# Point defects in crystals that contain silicon compared by change in volume per atom, distance to the site's neighbours and maximum gap near the Fermi level

Values: change in volume per atom, distance to the site's neighbours and maximum gap near the Fermi level of 12 point defects in crystals that contain silicon, obtained from PBE calculations run in VASP 6.6.1.

| crystal | crystal structure | defect | change in volume (%) | mean distance to neighbours (Å) | max. gap near the Fermi level (eV) |
|---|---|---|---|---|---|
| SiGe | zinc blende | 12.5% Ga | 1.1 | 2.44 | 0.35 |
| SnSiO4 | P2_1 | P-doped, cell of 24 atoms | 0.5 | 2.27 | 1.28 |
| Si2PbN4 | I-42d | In-doped, cell of 28 atoms | -0.6 | 2.12 | 0.95 |
| Si3Ge3N8 | Imm2 | Sb-doped, cell of 28 atoms | 5.3 | 2.10 | 1.82 |
| SiSnC2 | P6_3mc | B-doped, cell of 32 atoms | 1.0 | 2.08 | 1.02 |
| Si3N4 | P6_3/m | Sb-doped, cell of 28 atoms | 4.6 | 2.05 | 1.80 |
| TiSi2SnO8 | Immm | Sb-doped, cell of 36 atoms | 4.1 | 2.04 | 1.67 |
| Si | diamond | 3.12% C | -3.9 | 2.00 | 0.55 |
| ZrHfSi2O8 | I-4m2 | In-doped, cell of 48 atoms | 3.1 | 1.99 | 4.39 |
| SiC | Imm2 | 25% N, +2.25% biaxial strain in the (110) plane | -1.8 | 1.94 | 1.08 |
| Ge2SiN4 | P2_1/m | O-doped, cell of 28 atoms | 2.1 | 1.91 | 2.11 |
| SiO2 | C2/c | Al-doped, cell of 24 atoms | 4.3 | 1.75 | 5.32 |

The largest change in volume per atom belongs to Sb-doped Si3Ge3N8 (5.3 %), the smallest to Si with 3.12% C (-3.9 %). In most pairs of crystals, the one with the larger maximum gap near the Fermi level also has the larger change in volume per atom. The trend fails for SiC with 25% N against SiGe with 12.5% Ga. With the larger maximum gap near the Fermi level (1.08 eV against 0.35 eV), SiC with 25% N has the smaller change in volume per atom (-1.8 % against 1.1 %).